For 7 crystals that contain bismuth, the table reports Fermi velocity and volume per atom. All entries come from PBEsol calculations run in VASP 6.6.1.

```
crystal  structure  mean Fermi velocity (×10⁵ m/s)  volume per atom (Å³)
Cd2BiBr       P3m1                            4.41                 35.11
CdSiBi2       P3m1                            4.32                 33.54
BiSe3          R3m                            6.23                 24.71
AuBiSe2       R-3m                            7.12                 23.34
Ni2BiBr      P-4m2                            1.61                 20.95
MnCrBiP       P3m1                            2.79                 16.64
Cu3Bi        Fm-3m                            7.82                 15.62
```

Values of volume per atom range from 15.62 Å³ for Cu3Bi up to 35.11 Å³ for Cd2BiBr. Sorted by Fermi velocity, the crystals fall in no recognizable order of volume per atom.